For 12 crystals that contain bismuth, the formation energy, volume per atom and density were calculated with PBE using GPAW and are given below.

| crystal | structure | formation energy (eV/atom) | volume per atom (Å³) | density (g/cm³) |
|---|---|---|---|---|
| B8BiSb3As4 | I-4m2 | 0.2946 | 16.309 | 6.1 |
| Mn3GaFe3Bi | P-6m2 | 0.2057 | 13.578 | 9.3 |
| GaInBi2 | R-3m | 0.0854 | 29.113 | 8.6 |
| In3BiAsP | Pm | -0.1103 | 31.482 | 5.8 |
| GeBi2Te2Se2 | Pmm2 | -0.1298 | 32.834 | 6.5 |
| GeBi2Te2S2 | Imm2 | -0.1379 | 30.895 | 6.2 |
| AgBiSe2 | P3m1 | -0.1587 | 32.474 | 6.1 |
| Ga3BiAs2 | I-4m2 | -0.1849 | 26.885 | 5.8 |
| Rb2AgBiCl6 | P4/mmm | -1.3051 | 33.480 | 3.5 |
| ScPb2BiO6 | Amm2 | -1.5650 | 15.107 | 8.4 |
| SrBiBrO2 | Cmcm | -1.9690 | 22.102 | 6.1 |
| AlBiO3 | R3c | -2.0305 | 11.519 | 8.2 |

The density and the formation energy show no clear relation in this table. The density of GeBi2Te2S2, 6.2 g/cm³, is close to that of SrBiBrO2, 6.1 g/cm³. Their formation energies, -0.1379 eV/atom and -1.9690 eV/atom, are not.